For 10 crystals of space group Amm2, the density of states near the Fermi level and density were computed with PBEsol using GPAW, and the results are given in the table.

| crystal | DOS within 0.2 eV of the Fermi level (states/eV per atom) | density (g/cm³) |
|---|---|---|
| Ti3CoPd2Ge3 | 0.82 | 7.99 |
| YZrPt2 | 0.68 | 11.91 |
| Ge3Sn4C | 0.18 | 5.85 |
| Sr2Zr2Te3Se3 | 0.19 | 5.47 |
| La2IrSn4 | 0.56 | 8.61 |
| RuWO5 | 0.25 | 6.80 |
| Al2Ni2CuAg | 0.37 | 6.36 |
| Ta2Co5Ir | 0.87 | 14.41 |
| Ti3Al4Mo3 | 0.43 | 5.77 |
| AuPd5Sn2 | 0.37 | 12.45 |

Crystals with a higher density of states near the Fermi level generally have a higher density as well. Against this tendency, the density of Ti3CoPd2Ge3 is lower than that of AuPd5Sn2, 7.99 g/cm³ as opposed to 12.45 g/cm³, even though Ti3CoPd2Ge3 has the higher density of states near the Fermi level of the two (0.82 states/eV per atom as opposed to 0.37 states/eV per atom). The highest density belongs to Ta2Co5Ir (14.41 g/cm³), the lowest to Sr2Zr2Te3Se3 (5.47 g/cm³).